# Crystals of space group Pm-3m compared by bulk modulus and density

Below are the bulk modulus and density of 8 crystals of space group Pm-3m, all calculated in GPAW 26.7.0 at the PBEsol level.

```json
[
  {"crystal": "Na3LiH4", "bulk modulus (GPa)": 27, "density (g/cm³)": 1.339},
  {"crystal": "Fe3SnC", "bulk modulus (GPa)": 260, "density (g/cm³)": 9.040},
  {"crystal": "Ca4TeSe3", "bulk modulus (GPa)": 49, "density (g/cm³)": 4.046},
  {"crystal": "CaSn3Te4", "bulk modulus (GPa)": 47, "density (g/cm³)": 6.058},
  {"crystal": "SnPb3S4", "bulk modulus (GPa)": 60, "density (g/cm³)": 7.160},
  {"crystal": "Sr3PbO", "bulk modulus (GPa)": 47, "density (g/cm³)": 6.000},
  {"crystal": "SrPb3F8", "bulk modulus (GPa)": 76, "density (g/cm³)": 7.112},
  {"crystal": "Ge3SnTe4", "bulk modulus (GPa)": 55, "density (g/cm³)": 6.526}
]
```

Of all entries, Fe3SnC has the highest density, at 9.040 g/cm³, while Na3LiH4 has the lowest, at 1.339 g/cm³. Crystals with a higher density mostly have a higher bulk modulus as well. The trend fails for CaSn3Te4 against Ca4TeSe3. With the higher density (6.058 g/cm³ against 4.046 g/cm³), CaSn3Te4 has the lower bulk modulus (47 GPa against 49 GPa).